# Crystals that contain barium: band gaps

The table lists the band gaps of 9 crystals that contain barium, as calculated with WC in Quantum ESPRESSO. All structures had been relaxed with r2SCAN before the values were calculated. Mean atomic masses are taken from the chemical formula and are not results of the calculations.

```
crystal,structure,band gap (eV),mean atomic mass (u)
Ba2VBiN4,P4mm,0.000,73.83
Ba3HfPb2O9,P4/mmm,0.000,76.59
BaCu2S2,I4/mmm,0.426,65.71
BaTiS3,P3m1,0.657,56.28
BaSrPt2O6,P-6m2,1.637,71.11
Ba2LiReO6,Fm-3m,1.978,56.38
BaO2,I4/mmm,2.139,56.44
BaZrO3,cubic perovskite,3.126,55.31
BaHfAl2O6,I-42m,3.460,46.58
```

Where the band gap is larger, the mean atomic mass is usually lower. This does not hold for BaO2 and BaTiS3. The band gap of BaO2 is larger, 2.139 eV against 0.657 eV, while its mean atomic mass is higher, 56.44 u against 56.28 u. For the 6 crystals that contain oxygen, the band gap averages 2.057 eV. The remaining crystals average 0.361 eV.

The band gaps from WC are, as a rule, smaller than measured band gaps. Some of these crystals are hypothetical, and calculations of this kind do not show whether all of them can be made.